## Values of density and density of states near the Fermi level for crystals that contain fluorine

Calculations with PBE+D3(BJ) in Quantum ESPRESSO yield the density and density of states near the Fermi level of the 8 crystals that contain fluorine in the table.

| crystal | structure | density (g/cm³) | DOS within 0.2 eV of the Fermi level (states/eV per atom) |
|---|---|---|---|
| AuBiPF | P3m1 | 8.347 | 0.51 |
| HgPbF6 | P4/mmm | 5.060 | 0.13 |
| SnSbF | P-6m2 | 7.034 | 0.48 |
| HgGeF6 | P4/mmm | 4.183 | 0.11 |
| AuSbPF | P3m1 | 6.951 | 0.53 |
| AuAsPF | P3m1 | 6.464 | 0.60 |
| HgSiF6 | P4/mmm | 3.755 | 0.09 |
| HgSnF6 | P4/mmm | 4.307 | 0.11 |

The density and the density of states near the Fermi level tend to increase together across the table. An exception is AuBiPF: its density is higher than that of AuAsPF (8.347 g/cm³ against 6.464 g/cm³), yet its density of states near the Fermi level is lower (0.51 states/eV per atom against 0.60 states/eV per atom). The series HgSiF6 3.755 g/cm³, HgGeF6 4.183 g/cm³, HgSnF6 4.307 g/cm³, HgPbF6 5.060 g/cm³ changes one element down a group, and the density increases at each step. A mean density of 4.326 g/cm³ holds for the 4 crystals that contain mercury, and one of 7.199 g/cm³ for the others. In the table, the highest density belongs to AuBiPF (8.347 g/cm³) and the lowest density to HgSiF6 (3.755 g/cm³).